# Table of densities of states near the Fermi level for crystals that contain nickel

Below are densities of states near the Fermi level of 12 crystals that contain nickel. We calculated them with VASP 6.6.1 at the r2SCAN level. The geometries come from an earlier relaxation with PBEsol. The mean atomic mass follows directly from each formula.

| crystal | structure | mean atomic mass (u) | DOS within 0.2 eV of the Fermi level (states/eV per atom) |
|---|---|---|---|
| Ga2NiSnO6 | P-6m2 | 41 | 0.110 |
| NiPb3P4 | I-42m | 101 | 0.219 |
| TiNi2PtSi4 | Pm | 59 | 0.418 |
| GaCo2NiN | P4/mmm | 52 | 0.482 |
| NiCu2 | Immm | 62 | 0.522 |
| AlCo2Ni | P2_1/m | 51 | 0.633 |
| BaNi2As2 | C2/m | 81 | 0.653 |
| FeNi3 | Pmmn | 58 | 0.691 |
| Fe2Ni | cubic Laves | 57 | 0.725 |
| Ni2Pt | CdI2 type | 104 | 1.148 |
| NiMo2 | fluorite | 84 | 1.195 |
| V3Ni | Pm-3n | 53 | 1.365 |

The density of states near the Fermi level ranges from 0.110 states/eV per atom for Ga2NiSnO6 to 1.365 states/eV per atom for V3Ni. Sorting by mean atomic mass does not bring any clear order into the density of states near the Fermi level. GaCo2NiN and V3Ni have nearly the same mean atomic mass, 52 u and 53 u. Their density of states near the Fermi level differs clearly: 0.482 states/eV per atom against 1.365 states/eV per atom.